Calculations with r2SCAN, carried out in VASP 6.6.1, provide the electron affinity, mean nearest-neighbour distance and band gap of the 10 films that contain selenium listed below.

```
crystal	crystal structure	film	electron affinity (eV)	mean nearest-neighbour distance (Å)	band gap (eV)
Zn3SeS2(010)	Imm2	5.8 Å	3.4	2.30	2.5
CdCu2GeSe4(100)	I-42m	8.6 Å	4.8	2.36	0.8
MgZnSe2(110)	I-42d	4.1 Å	3.1	2.40	3.3
ZnSe(10-10)	wurtzite	14.0 Å	3.8	2.41	2.2
Mg2SeS(110)	P4/mmm	5.3 Å	2.5	2.57	3.5
Tl3AsSe2S(010)	Cm	9.6 Å	3.2	2.62	1.6
ZnCd4Te4Se(11-20)	R3m	8.9 Å	3.8	2.69	1.8
Mg5Te3Se2(100)	C2/m	13.7 Å	3.7	2.73	1.8
SnPbTeSe(11-20)	R3m	8.8 Å	3.6	2.85	1.1
Sr2SeS(110)	P4/mmm	12.4 Å	1.9	3.03	2.8
```

As a rule, though not without exceptions, the crystals with the larger electron affinity are those with the smaller band gap. One exception is ZnSe(10-10), compared with Tl3AsSe2S(010). Although the electron affinity of ZnSe(10-10) is larger (3.8 eV against 3.2 eV), its band gap (2.2 eV) is larger than that of Tl3AsSe2S(010) (1.6 eV). A further exception concerns ZnCd4Te4Se(11-20) and SnPbTeSe(11-20): ZnCd4Te4Se(11-20) has the larger electron affinity (3.8 eV against 3.6 eV), yet its band gap (1.8 eV) is larger than that of SnPbTeSe(11-20) (1.1 eV). At 3.5 eV, the band gap of Mg2SeS(110) is the largest in this set. That of CdCu2GeSe4(100), at 0.8 eV, is the smallest. Separating the 3 crystals that contain magnesium from the rest gives mean band gaps of 2.9 eV and 1.8 eV, respectively.